# Comparing crystals that contain oxygen by band gap, density and volume per atom

This page gives calculated band gap, density and volume per atom for 10 crystals that contain oxygen. The calculations were done in the unnamed plane-wave code at the r2SCAN+D4 level. The mean atomic mass is not a calculated result. It follows directly from the formula.

| crystal | structure | band gap (eV) | mean atomic mass (u) | density (g/cm³) | volume per atom (Å³) |
|---|---|---|---|---|---|
| Ca2ZnO3 | P-3m1 | 3.81 | 32.26 | 4.405 | 12.16 |
| H8C13O | P2/c | 2.73 | 8.19 | 1.448 | 9.40 |
| AlIn3O6 | Cm | 1.84 | 46.74 | 6.461 | 12.01 |
| H4C9N2O | C2/m | 1.73 | 9.76 | 1.681 | 9.64 |
| KBiO2 | P4mm | 1.32 | 70.02 | 6.675 | 17.42 |
| H6C14SN2OF2 | P-1 | 0.35 | 11.09 | 1.669 | 11.03 |
| ZnCd3O4 | C2/m | 0.31 | 58.33 | 8.022 | 12.07 |
| Ba2LuCu3O6 | P4/mmm | 0.00 | 61.36 | 7.075 | 14.40 |
| LaO2 | I4/mmm | 0.00 | 56.97 | 6.987 | 13.54 |
| InAg3O2 | Cmme | 0.00 | 78.40 | 7.246 | 17.97 |

On the whole, the mean atomic mass and the density go up together: a higher mean atomic mass tends to come with a higher density. KBiO2 and ZnCd3O4 do not follow this. The mean atomic mass of KBiO2 is higher (70.02 u versus 58.33 u), but its density of 6.675 g/cm³ is lower than the 8.022 g/cm³ of ZnCd3O4. Although the atoms in KBiO2 are heavier than those in ZnCd3O4, KBiO2 is less dense because each atom takes up more space: 17.42 Å³ compared with 12.07 Å³.